Here we compare 9 crystals of three elements in terms of their densities of states near the Fermi level. The values were computed with vdW-DF-cx, using Quantum ESPRESSO 7.5. All structures were first relaxed with PBE+D3(BJ) and then used as they were. The mean atomic mass is not a result of the calculations. It follows directly from the chemical formula.

<table>
<tr><th>crystal</th><th>mean atomic mass (u)</th><th>DOS within 0.2 eV of the Fermi level (states/eV per atom)</th></tr>
<tr><td>ZrPtSe4 (P-3m1)</td><td>100.4</td><td>0.18</td></tr>
<tr><td>TaSbS4 (Cm)</td><td>71.8</td><td>0.23</td></tr>
<tr><td>PtTeSe (P3m1)</td><td>133.9</td><td>0.34</td></tr>
<tr><td>HfPtTe4 (P2/m)</td><td>147.3</td><td>0.37</td></tr>
<tr><td>LiTi3Se6 (P-3m1)</td><td>62.4</td><td>0.42</td></tr>
<tr><td>PdTeSe (P3m1)</td><td>104.3</td><td>0.45</td></tr>
<tr><td>Ti3AgSe6 (P-3m1)</td><td>72.5</td><td>0.45</td></tr>
<tr><td>ZrNbSe4 (P-3m1)</td><td>83.3</td><td>0.48</td></tr>
<tr><td>WPI (P-6m2)</td><td>113.9</td><td>0.53</td></tr>
</table>

The density of states near the Fermi level spans a range from 0.18 states/eV per atom for ZrPtSe4 to 0.53 states/eV per atom for WPI. Knowing the density of states near the Fermi level of a crystal here tells us little about its mean atomic mass, since the two do not appear to be related in any clear way. For the 3 crystals that contain platinum, the density of states near the Fermi level averages 0.30 states/eV per atom. The other crystals in the table average 0.43 states/eV per atom.